## Computed values of maximum zone-centre phonon frequency without LO shift, formation energy and density of states near the Fermi level for crystals that contain zirconium

The following table gives 9 crystals that contain zirconium together with their maximum zone-centre phonon frequency without LO shift, formation energy and density of states near the Fermi level, as obtained from PBEsol calculations run in the unnamed code.

```
crystal    structure  max. phonon at Γ, no LO shift (cm⁻¹)  formation energy (eV/atom)  DOS within 0.2 eV of the Fermi level (states/eV per atom)
Zr4Bi4C       I4/mmm                                   441                        0.27                                                       0.99
Zr3AlIn2      P4/mmm                                   300                       -0.42                                                       0.75
Zr2Nb2ReW       C2/m                                   316                       -0.17                                                       0.63
ZrW3N4          C2/m                                   646                       -0.49                                                       0.49
ZrHf2NbN4     P4/mmm                                   593                       -1.71                                                       0.34
ZrN        rock salt                                   501                       -1.93                                                       0.33
ZrHf3N4         C2/m                                   532                       -1.89                                                       0.31
Zr3HfCN3       Pm-3m                                   556                       -1.70                                                       0.28
Sr2ZrRuO6       I4/m                                   801                       -2.64                                                       0.26
```

If you sort the table by formation energy, you will find that a higher formation energy generally means a higher density of states near the Fermi level. One exception is worth pointing out: Zr3HfCN3 has a higher formation energy than ZrN (-1.70 eV/atom against -1.93 eV/atom), but its density of states near the Fermi level is lower, 0.28 states/eV per atom compared with 0.33 states/eV per atom. The mean density of states near the Fermi level is 0.35 states/eV per atom for the 5 crystals that contain nitrogen and 0.66 states/eV per atom for all other crystals in the table.